**Table: maximum gap near the Fermi level and change in volume per atom for point defects in crystals that contain magnesium**

The table below lists the maximum gap near the Fermi level and change in volume per atom of 7 point defects in crystals that contain magnesium, all calculated with PBEsol in VASP 6.6.1.

```
crystal  crystal structure                                             defect  max. gap near the Fermi level (eV)  change in volume (%)
MgHgS2                 R3m  12.5% N, +1.5% biaxial strain in the (0001) plane                               0.663                 -3.38
MgZnO2                P3m1                                           16.7% Cl                               0.657                 12.04
BaMg2P2              P-3m1                                           11.1% Rb                               1.147                  0.38
MgZn3O4               P3m1                                           8.33% In                               0.763                  2.59
Mg2PCl               P-6m2                          S-doped, cell of 32 atoms                               1.280                 -0.01
MgZn7O8               P3m1                         Al-doped, cell of 48 atoms                               0.519                 -0.04
MgZn2O3               P31m                         Al-doped, cell of 36 atoms                               1.295                 -0.01
```

For these crystals, knowing the change in volume per atom tells you little about the maximum gap near the Fermi level. The maximum gap near the Fermi level ranges from 0.519 eV for Al-doped MgZn7O8 up to 1.295 eV for Al-doped MgZn2O3.